**Calculated effective electron mass and band gap for crystals that contain sulfur**

For 14 crystals that contain sulfur, effective electron mass and band gap were calculated with LDA using Elk 10.4.9. The results are listed below. All structures had been relaxed with PBEsol before these calculations.

| crystal | structure | electron mass (mₑ) | band gap (eV) |
|---|---|---|---|
| Ca3SeS2 | P-6m2 | 0.572 | 1.69 |
| ZnCd5Se4S2 | P3m1 | 0.060 | 0.44 |
| CdS | wurtzite | 0.107 | 0.94 |
| Cd3PbSeS3 | P3m1 | 0.247 | 0.93 |
| BaSr3S4 | Pm-3m | 0.406 | 2.06 |
| CaS | rock salt | 0.398 | 2.08 |
| SrHfS3 | cubic perovskite | 0.200 | 0.45 |
| ZnBeS2 | P-4m2 | 0.407 | 2.90 |
| Ba3SeS2 | P-6m2 | 0.603 | 1.94 |
| Mg3SeS2 | P-6m2 | 0.462 | 1.83 |
| LiSbS2 | R-3m | 0.262 | 0.85 |
| CdS | zinc blende | 0.098 | 0.86 |
| TaAu3S4 | P-43m | 0.201 | 0.31 |
| Mg2SeS | P4/mmm | 0.308 | 2.01 |

The largest effective electron mass in the table belongs to Ba3SeS2 at 0.603 mₑ, the smallest to ZnCd5Se4S2 at 0.060 mₑ. Crystals with a larger band gap mostly have a larger effective electron mass as well. The tendency does not hold for CaS and Ca3SeS2. With band gap values of 2.08 eV and 1.69 eV, the effective electron mass of CaS is smaller: 0.398 mₑ against 0.572 mₑ. Mean effective electron mass is 0.128 mₑ for the 4 crystals that contain cadmium and 0.382 mₑ for the rest.